# Crystals of four elements, minimum direct gaps

I calculated the minimum direct gaps of 9 crystals of four elements with PW91 in GPAW, and the table below lists the results. Before these calculations I relaxed the structures with PBEsol. I did not calculate the mean atomic mass. It comes from the chemical formula alone. Calculations like these do not show whether all of these crystals can be made, and some of them exist only on paper.

```
crystal     structure  mean atomic mass (u)  minimum direct gap (eV)
MgH2SeO5         C2/c                  20.6                     3.78
Al2SiGeO7          Cm                  24.2                     3.75
LuScSi2O7          C2                  35.3                     4.88
MgZnGa4O8       F-43m                  35.5                     3.03
Ba2SrTi3O9       Amm2                  43.3                     2.37
Sc2GaInS6          R3                  46.7                     1.10
ZrTiSn2O6      P4/mmm                  47.3                     1.18
TaNbAg2O6          R3                  58.6                     1.76
TiSnPb2O6        Amm2                  67.7                     2.25
```

The minimum direct gap ranges from 1.10 eV for Sc2GaInS6 to 4.88 eV for LuScSi2O7. As a rule, a higher mean atomic mass goes with a smaller minimum direct gap in this table. An exception I find is TiSnPb2O6, whose mean atomic mass (67.7 u) is higher than that of Sc2GaInS6 (46.7 u) while its minimum direct gap (2.25 eV) is larger than that of Sc2GaInS6 (1.10 eV). The mean atomic mass hardly differs between LuScSi2O7 (35.3 u) and MgZnGa4O8 (35.5 u), while the minimum direct gap does, 4.88 eV against 3.03 eV. For the 3 entries that contain titanium, the mean minimum direct gap comes to 1.93 eV, compared with 3.05 eV for all others.